The table holds calculated volume per atom and maximum zone-centre phonon frequency without LO shift. It covers 8 crystals that contain lead. The calculations used PET-OMat-S in UPET 0.3.1. The mass column needs no calculation. The formula fixes it.

| crystal | mean atomic mass (u) | volume per atom (Å³) | max. phonon at Γ, no LO shift (cm⁻¹) |
|---|---|---|---|
| TaPb2BiO6 (C2/m) | 90.0 | 15.436 | 721.6 |
| Cd4Pb2Se3S3 (P3m1) | 99.8 | 31.100 | 263.7 |
| Mg2Pb2TeSe3 (R3m) | 103.4 | 35.323 | 274.0 |
| Ga8Pb3 (Immm) | 107.2 | 23.351 | 220.1 |
| Pb3SeS2 (Immm) | 127.4 | 28.065 | 190.5 |
| MgPb5Te3Se3 (P3m1) | 140.0 | 40.252 | 244.3 |
| Pb3Te2Se (P-3m1) | 159.3 | 33.545 | 125.4 |
| SnPb7 (P3m1) | 196.1 | 42.633 | 128.9 |

- The maximum zone-centre phonon frequency without LO shift and the mean atomic mass tend to move in opposite directions. A higher maximum zone-centre phonon frequency without LO shift usually comes with a lower mean atomic mass.
- Compare Mg2Pb2TeSe3 and Cd4Pb2Se3S3. The maximum zone-centre phonon frequency without LO shift of Mg2Pb2TeSe3 is higher: 274.0 cm⁻¹ against 263.7 cm⁻¹. But its mean atomic mass is higher: 103.4 u against 99.8 u.
- Of all entries, TaPb2BiO6 has the highest maximum zone-centre phonon frequency without LO shift: 721.6 cm⁻¹. At the other end is Pb3Te2Se, with 125.4 cm⁻¹.